## Calculated lattice parameter a and formation energy for crystals of space group P-6m2 that contain oxygen

What follows is a table of 11 crystals of space group P-6m2 that contain oxygen. The lattice parameter a and formation energy in it were calculated at the rev-vdW-DF2 level with VASP.

| crystal | a (Å) | formation energy (eV/atom) |
|---|---|---|
| V2WMoO8 | 2.7881 | -2.166 |
| WMo3O8 | 2.8209 | -2.077 |
| WMoO4 | 2.8248 | -2.074 |
| TaWO4 | 2.9004 | -2.243 |
| ZnGa2SiO6 | 3.1493 | -1.928 |
| Co2SeSO | 3.1851 | -0.458 |
| Fe2SeSO | 3.2052 | -0.541 |
| ZnGa2GeO6 | 3.2115 | -1.644 |
| CdSiO2 | 3.2754 | -1.469 |
| ZnGa2SnO6 | 3.3580 | -1.515 |
| Ga2SeSO | 3.4025 | -0.755 |

The highest formation energy in the table belongs to Co2SeSO (-0.458 eV/atom). The lowest belongs to TaWO4 (-2.243 eV/atom). On the whole, formation energy and lattice parameter a rise together here. Where the formation energy is higher, the lattice parameter a is usually larger as well. Co2SeSO and ZnGa2SnO6 go against the trend. The formation energy is higher for Co2SeSO (-0.458 eV/atom versus -1.515 eV/atom), but the lattice parameter a of Co2SeSO (3.1851 Å) is smaller than that of ZnGa2SnO6 (3.3580 Å). The mean formation energy is -0.585 eV/atom for the 3 crystals that contain sulfur and -1.889 eV/atom for all the others.